Below are lattice parameter c and volume per atom of 9 crystals of space group P31m that contain nitrogen. We calculated them with tblite at the GFN1-xTB level.

| crystal | c (Å) | volume per atom (Å³) |
|---|---|---|
| In6As5N | 6.86 | 25.523 |
| In6P5N | 6.81 | 24.937 |
| Al6As3P2N | 6.22 | 19.614 |
| ScIn5N6 | 5.63 | 14.598 |
| YGa3In2N6 | 5.59 | 12.998 |
| B6SbP2N3 | 4.90 | 10.024 |
| B6AsP2N3 | 4.89 | 9.228 |
| B6PN5 | 4.41 | 6.848 |
| AlB5N6 | 4.36 | 6.738 |

Of all entries, In6As5N has the largest lattice parameter c, 6.86 Å. AlB5N6 has the smallest one, 4.36 Å. Every crystal holds the same rank in volume per atom as in lattice parameter c. Among the entries, 4 contain boron. Their lattice parameter c averages 4.64 Å, while the other crystals average 6.22 Å.